Below, 14 films with (11-20) faces are compared by their ionisation energy and mean nearest-neighbour distance. Every entry is a calculated result, obtained with PBE+D3 in CP2K.

```
crystal              crystal structure                    film  ionisation energy (eV)  mean nearest-neighbour distance (Å)
CdPbS2(11-20)                     R-3m                   6.0 Å                   4.561                               2.6167
Zn3SeS2(11-20)                    P3m1                   5.8 Å                   5.758                               2.3148
Si2GeSnC2(11-20)                  P3m1                   7.1 Å                   4.204                               1.9779
Ga2In2SbAsN2(11-20)                  –  8 Å, Sb at the surface                   4.837                               2.1225
GaInAsN(11-20)                       –  8 Å, As at the surface                   5.080                               2.1019
InSb(11-20)                   wurtzite                   4.7 Å                   4.951                               2.8217
LaLuO3(11-20)                     P3m1                   3.8 Å                   4.406                               2.1540
BaGeF6(11-20)                     R-3m                   3.7 Å                   8.703                               1.9542
CdHgSeS(11-20)                     R3m                   8.6 Å                   5.687                               2.5478
Ga2In2AsPN2(11-20)                   –   8 Å, P at the surface                   5.248                               2.0892
GaInSbP(11-20)                     R3m                   4.2 Å                   5.123                               2.4636
Ga2AsN(11-20)                      R3m                   7.3 Å                   4.896                               2.0666
HgCdTe2(11-20)                    P3m1                   6.9 Å                   5.233                               2.8089
Ge2SnPb(11-20)                    P3m1                   4.5 Å                   4.763                               2.7006
```

In this table, the ionisation energy and the mean nearest-neighbour distance show no clear relation. Ga2In2SbAsN2(11-20) and Ge2SnPb(11-20) have nearly the same ionisation energy, at 4.837 eV and 4.763 eV. Their mean nearest-neighbour distances, however, differ clearly: 2.1225 Å and 2.7006 Å.